**Calculated Poisson's ratio, longitudinal speed of sound, elastic constant C12 and Fermi velocity of crystals with the antifluorite structure**

The table below lists 7 crystals with the antifluorite structure with their Poisson's ratio, longitudinal speed of sound, elastic constant C12 and Fermi velocity. All values were calculated with PBEsol in Quantum ESPRESSO 7.5.

```json
[
  {"crystal": "In2Pd", "Poisson's ratio": 0.36, "longitudinal speed of sound (km/s)": 3.84, "C12 (GPa)": 75.0, "mean Fermi velocity (×10⁵ m/s)": 11.763},
  {"crystal": "Ga2Pd", "Poisson's ratio": 0.42, "longitudinal speed of sound (km/s)": 4.13, "C12 (GPa)": 101.9, "mean Fermi velocity (×10⁵ m/s)": 11.006},
  {"crystal": "Al2Au", "Poisson's ratio": 0.34, "longitudinal speed of sound (km/s)": 4.70, "C12 (GPa)": 95.8, "mean Fermi velocity (×10⁵ m/s)": 11.026},
  {"crystal": "Al2Pd", "Poisson's ratio": 0.36, "longitudinal speed of sound (km/s)": 5.68, "C12 (GPa)": 98.8, "mean Fermi velocity (×10⁵ m/s)": 10.698},
  {"crystal": "Cu2C", "Poisson's ratio": 0.34, "longitudinal speed of sound (km/s)": 6.25, "C12 (GPa)": 120.7, "mean Fermi velocity (×10⁵ m/s)": 6.740},
  {"crystal": "Co2P", "Poisson's ratio": 0.29, "longitudinal speed of sound (km/s)": 7.44, "C12 (GPa)": 138.4, "mean Fermi velocity (×10⁵ m/s)": 5.014},
  {"crystal": "Be2B", "Poisson's ratio": 0.19, "longitudinal speed of sound (km/s)": 12.19, "C12 (GPa)": 88.2, "mean Fermi velocity (×10⁵ m/s)": 9.641}
]
```

Among these crystals, In2Pd has the highest Fermi velocity (11.763 ×10⁵ m/s) and Co2P the lowest (5.014 ×10⁵ m/s). If you compare pairs of crystals, the one with the higher Fermi velocity mostly has the lower longitudinal speed of sound. The tendency does not hold for Al2Au and Ga2Pd. The Fermi velocity of Al2Au is 11.026 ×10⁵ m/s and that of Ga2Pd is 11.006 ×10⁵ m/s, but the longitudinal speed of sound of Al2Au (4.70 km/s) is higher than that of Ga2Pd (4.13 km/s). Taking only the 3 crystals that contain palladium, the mean Fermi velocity comes to 11.156 ×10⁵ m/s. The rest of the table gives 8.105 ×10⁵ m/s. In the series Al2Pd 10.698 ×10⁵ m/s, Ga2Pd 11.006 ×10⁵ m/s, In2Pd 11.763 ×10⁵ m/s, only one element changes, moving down a group, and the Fermi velocity increases every time.